Calculated bulk modulus and longitudinal speed of sound of crystals of two elements

We calculated the bulk modulus and longitudinal speed of sound of 8 crystals of two elements with PBEsol+D3, using SIESTA, and the results are listed below. We list the mean atomic mass for reference. It is obtained from the formula alone.

| crystal | structure | mean atomic mass (u) | bulk modulus (GPa) | longitudinal speed of sound (km/s) |
|---|---|---|---|---|
| BP | zinc blende | 21 | 163 | 11.2 |
| AlN | zinc blende | 20 | 202 | 10.5 |
| AlP | zinc blende | 29 | 87 | 7.9 |
| Li2S | Pnma | 15 | 48 | 6.9 |
| ZnO | rock salt | 41 | 205 | 6.7 |
| ZnO | wurtzite | 41 | 169 | 6.2 |
| GaP | zinc blende | 50 | 82 | 6.0 |
| InP | zinc blende | 73 | 67 | 4.8 |

If you compare pairs of crystals, the one with the higher mean atomic mass mostly has the lower longitudinal speed of sound. Not every pair follows this. For BP the mean atomic mass is 21 u and the longitudinal speed of sound is 11.2 km/s. For Li2S they are 15 u and 6.9 km/s. So the higher mean atomic mass here comes with the higher longitudinal speed of sound.